**Lattice parameter c, maximum zone-centre phonon frequency without LO shift, shear modulus and Poisson's ratio of crystals of space group P-1 that contain nitrogen**

The table below lists the lattice parameter c, maximum zone-centre phonon frequency without LO shift, shear modulus and Poisson's ratio of 11 crystals of space group P-1 that contain nitrogen, all calculated with rVV10 in the unnamed plane-wave code.

| crystal | c (Å) | max. phonon at Γ, no LO shift (cm⁻¹) | shear modulus (GPa) | Poisson's ratio |
|---|---|---|---|---|
| PbH22C16Br6N2F2 | 11.1256 | 3177.9 | 3.62 | 0.372 |
| NiH12C12N2Cl4 | 8.0630 | 3159.3 | 6.40 | 0.361 |
| HgH4C3NF2 | 8.5347 | 3131.5 | 8.85 | 0.359 |
| SiH22C16Br6N2F2 | 10.8318 | 3168.4 | 4.30 | 0.358 |
| H7C14BrN2 | 9.7008 | 3122.0 | 5.62 | 0.334 |
| H3Se2C4NO | 10.6342 | 3059.1 | 5.81 | 0.329 |
| HgH4C3I2N | 10.9063 | 3066.1 | 4.85 | 0.325 |
| H7C14IN2 | 9.6589 | 3117.1 | 6.24 | 0.320 |
| H2C9S2I2N2 | 10.4807 | 3104.7 | 7.36 | 0.315 |
| H2C9S2Br2N2 | 10.4111 | 3102.1 | 8.24 | 0.308 |
| Te2H3C4NO | 11.7110 | 3054.6 | 7.27 | 0.282 |

The maximum zone-centre phonon frequency without LO shift ranges from 3054.6 cm⁻¹ for Te2H3C4NO up to 3177.9 cm⁻¹ for PbH22C16Br6N2F2. Crystals with a higher Poisson's ratio tend to have a higher maximum zone-centre phonon frequency without LO shift as well. Not every pair follows the trend. Compare H3Se2C4NO and H2C9S2I2N2: the Poisson's ratio is 0.329 for H3Se2C4NO and 0.315 for H2C9S2I2N2, while the maximum zone-centre phonon frequency without LO shift is 3059.1 cm⁻¹ and 3104.7 cm⁻¹, so here the maximum zone-centre phonon frequency without LO shift is lower for the crystal whose Poisson's ratio is higher. A mean maximum zone-centre phonon frequency without LO shift of 3159.3 cm⁻¹ is found for the 3 crystals that contain fluorine, against 3098.1 cm⁻¹ for all the others.